Calculated effective hole mass, band gap and effective electron mass for a set of crystals of three elements

This screening covered 10 crystals of three elements. Their effective hole mass, band gap and effective electron mass were computed with optB88-vdW in VASP and are collected in the table. All calculations start from structures previously relaxed with PBEsol.

```
crystal,structure,hole mass (mₑ),band gap (eV),electron mass (mₑ)
Ce2SnO6,P-3m1,2.163,1.5,2.284
VCu3S4,P-43m,0.721,1.1,1.739
ScAlN2,Pna2_1,0.866,2.6,1.447
LaH2F,P4/mmm,0.710,2.1,0.913
Hf2SnO6,P-3m1,0.992,2.7,0.628
NbBiO4,Cmmm,0.374,1.4,0.566
ZnSnO3,R-3,2.762,1.5,0.197
MgCdSe2,P3m1,0.349,1.3,0.125
AlIn3P4,P-43m,0.220,1.2,0.102
Cd6Te5Se,P3m1,0.133,0.4,0.050
```

In this set, a larger effective electron mass generally comes with a larger effective hole mass, although the relation is not strict. VCu3S4 goes against the trend when set beside ZnSnO3. Its effective electron mass is larger, 1.739 mₑ against 0.197 mₑ, while its effective hole mass is smaller, 0.721 mₑ against 2.762 mₑ. At the two ends of the effective electron mass range stand Ce2SnO6, at the top with 2.284 mₑ, and Cd6Te5Se, at the bottom with 0.050 mₑ.